Here are calculated band gap and electron affinity for 11 sheets that contain sulfur. The calculations were done with LDA in GPAW 26.7.0. Before these calculations, the structures had been relaxed with rev-vdW-DF2.

<table>
<tr><th>crystal</th><th>form</th><th>band gap (eV)</th><th>electron affinity (eV)</th></tr>
<tr><td>MnPtS4</td><td>single layer</td><td>0.36</td><td>5.92</td></tr>
<tr><td>PtS2</td><td>4 layers</td><td>0.46</td><td>5.23</td></tr>
<tr><td>PtSnS4</td><td>single layer</td><td>1.09</td><td>5.17</td></tr>
<tr><td>PdS2</td><td>3 layers</td><td>0.28</td><td>5.01</td></tr>
<tr><td>MnSnP2S6</td><td>2 layers</td><td>0.85</td><td>4.74</td></tr>
<tr><td>PtSeS</td><td>single layer</td><td>1.40</td><td>4.68</td></tr>
<tr><td>Sn2SbS2I3</td><td>2 layers</td><td>0.83</td><td>4.48</td></tr>
<tr><td>MoS2</td><td>single layer</td><td>1.73</td><td>4.45</td></tr>
<tr><td>WMoS4</td><td>single layer</td><td>1.75</td><td>4.32</td></tr>
<tr><td>WS2</td><td>3 layers</td><td>1.17</td><td>4.29</td></tr>
<tr><td>CdSnP2S6</td><td>single layer</td><td>1.86</td><td>3.95</td></tr>
</table>

Band gap ranges from 0.28 eV for PdS2 up to 1.86 eV for CdSnP2S6. On the whole, electron affinity falls as band gap rises in this table, with some exceptions. PtS2 does not fit the trend. Compared with PdS2, its band gap is larger (0.46 eV against 0.28 eV), while its electron affinity is larger (5.23 eV against 5.01 eV).